Volume per atom and elastic constant C11 for crystals that contain iridium

The calculations covered 11 crystals that contain iridium. They were done in CP2K 2026.2 with PBEsol. The table records the volume per atom and elastic constant C11 for each.

| crystal | volume per atom (Å³) | C11 (GPa) |
|---|---|---|
| LaIrPb3 (I4mm) | 28.12 | 105.07 |
| IrBi3 (Im-3) | 29.42 | 155.42 |
| IrSn2 (fluorite) | 22.25 | 174.02 |
| CaIr2As2 (I4/mmm) | 18.89 | 196.60 |
| BaIrO3 (cubic perovskite) | 13.04 | 248.68 |
| NiIrSi4 (P4/mmm) | 14.22 | 262.52 |
| IrAs3 (Im-3) | 19.54 | 267.87 |
| TiCo2Ir (P4/mmm) | 12.12 | 387.14 |
| TaCo2Ir (P4/mmm) | 12.63 | 459.78 |
| IrO2 (Pa-3) | 9.58 | 499.95 |
| NiIr (P4/mmm) | 12.26 | 519.33 |

Of all the crystals, NiIr reached the highest elastic constant C11: 519.33 GPa. LaIrPb3 had the lowest elastic constant C11: 105.07 GPa. A higher elastic constant C11 generally went with a smaller volume per atom. This was a tendency, not a strict rule. An exception appeared with IrAs3. Its elastic constant C11 of 267.87 GPa exceeded the 248.68 GPa of BaIrO3. Its volume per atom of 19.54 Å³ was nonetheless larger than that of BaIrO3, which was 13.04 Å³.